Crystals of space group I4_1/amd that contain oxygen: lattice parameter a and band gap on the k-point mesh

The table lists lattice parameter a and band gap on the k-point mesh for 9 crystals of space group I4_1/amd that contain oxygen, calculated with PBE+U in VASP. Zero stands for any gap under 0.1 eV.

| crystal | a (Å) | gap on the k-point mesh (eV) |
|---|---|---|
| Ni2Tc2O7 | 7.068 | 0.00 |
| Ni2PO5 | 5.359 | 0.00 |
| TbVO4 | 7.239 | 3.00 |
| TmVO4 | 7.120 | 2.97 |
| FeRh2O4 | 6.089 | 1.04 |
| MnPd2O4 | 6.394 | 0.00 |
| MnRu2O4 | 6.482 | 0.00 |
| ErVO4 | 7.151 | 2.98 |
| Sc2Cr2O7 | 6.890 | 0.83 |

Where the band gap on the k-point mesh is larger, the lattice parameter a is usually larger too. Compare FeRh2O4 with Ni2Tc2O7: band gap on the k-point mesh 1.04 eV and 0.00 eV, lattice parameter a 6.089 Å and 7.068 Å. Here the larger band gap on the k-point mesh comes with the smaller lattice parameter a. The 3 crystals that contain vanadium have a mean band gap on the k-point mesh of 2.98 eV, the others one of 0.31 eV.